Table of volume per atom, density and density of states near the Fermi level for crystals that contain tellurium

Below are PBE values of volume per atom, density and density of states near the Fermi level for 12 crystals that contain tellurium, all calculated with GPAW.

| crystal | structure | volume per atom (Å³) | density (g/cm³) | DOS within 0.2 eV of the Fermi level (states/eV per atom) |
|---|---|---|---|---|
| CuAuTe2 | R-3m | 22.594 | 9.5 | 0.52 |
| GaHgTeSe | P4/mmm | 25.389 | 7.8 | 0.41 |
| ZnPbTe2 | R-3m | 29.090 | 7.5 | 0.18 |
| Cd2TeSe | P-6m2 | 26.348 | 6.8 | 0.15 |
| CdSnTeSe | P4/mmm | 28.014 | 6.5 | 0.23 |
| Ti5Te4 | I4/m | 21.555 | 6.4 | 0.78 |
| MgZn2Cd2Te5 | C2/m | 26.371 | 6.4 | 0.39 |
| NaBiTe2 | P4/mmm | 32.263 | 6.3 | 0.23 |
| ScInGeTe4 | I-4m2 | 30.600 | 5.8 | 0.42 |
| AlInTe2 | R-3m | 28.975 | 5.7 | 0.20 |
| CdSnTeSe | P3m1 | 34.652 | 5.2 | 0.06 |
| Zn4CdTe4Se | P4mm | 31.319 | 5.1 | 0.35 |

The highest density in the table belongs to CuAuTe2 (9.5 g/cm³), the lowest density to Zn4CdTe4Se (5.1 g/cm³). The density is usually lower where the volume per atom is larger. Exceptions exist. One is ZnPbTe2, whose volume per atom of 29.090 Å³ is larger than the 21.555 Å³ of Ti5Te4, while its density of 7.5 g/cm³ is higher than the 6.4 g/cm³ of Ti5Te4. ZnPbTe2 has heavier atoms than Ti5Te4, with 131.94 u on average against 83.30 u. That is why it is the denser crystal despite its larger volume per atom. A further departure occurs for NaBiTe2 and AlInTe2: although NaBiTe2 has a larger volume per atom (32.263 Å³ versus 28.975 Å³), its density (6.3 g/cm³) is higher than that of AlInTe2 (5.7 g/cm³). NaBiTe2 is denser than AlInTe2 even though its volume per atom is larger. The reason is that its atoms are heavier on average, with a mean atomic mass of 121.79 u against 99.25 u. The volume per atom of ZnPbTe2 (29.090 Å³) is close to that of AlInTe2 (28.975 Å³), yet their density values differ clearly (7.5 g/cm³ and 5.7 g/cm³).